Table: transverse speed of sound and longitudinal speed of sound of crystals of two elements

Entries: 15 crystals of two elements. Columns: transverse speed of sound and longitudinal speed of sound, as calculated with r2SCAN in the unnamed plane-wave code. The atomic mass column is taken from the formula and was not calculated.

```
crystal               mean atomic mass (u)  transverse speed of sound (km/s)  longitudinal speed of sound (km/s)
Si3Ge (P2/m)                            39                              4.59                                7.55
ZnO (rock salt)                         41                              3.28                                6.49
Ca2Ge (antifluorite)                    51                              3.13                                5.19
MoP2 (C2/m)                             53                              4.59                                7.70
NbN (WC type)                           53                              5.27                                8.81
ScCu (CsCl type)                        54                              2.87                                5.39
RuS2 (Pa-3)                             55                              4.64                                7.65
SiGe7 (P3m1)                            67                              3.40                                5.52
MgTe (NiAs type)                        76                              2.24                                4.15
LaP (rock salt)                         85                              3.08                                5.27
CuTe (zinc blende)                      96                              1.13                                3.39
RhRu (P4/mmm)                          102                              3.96                                6.77
Gd2C (R-3m)                            109                              1.88                                3.35
ScBi (rock salt)                       127                              2.17                                3.81
NiW3 (Cu3Au type)                      153                              2.18                                4.79
```

The longitudinal speed of sound spans 3.35 km/s (Gd2C) to 8.81 km/s (NbN). As a rule, though not without exceptions, a crystal with a higher longitudinal speed of sound also has a higher transverse speed of sound. Not every pair follows this. For ScCu the longitudinal speed of sound is 5.39 km/s, for Ca2Ge it is 5.19 km/s, yet the transverse speed of sound of ScCu, at 2.87 km/s, is lower than the 3.13 km/s of Ca2Ge.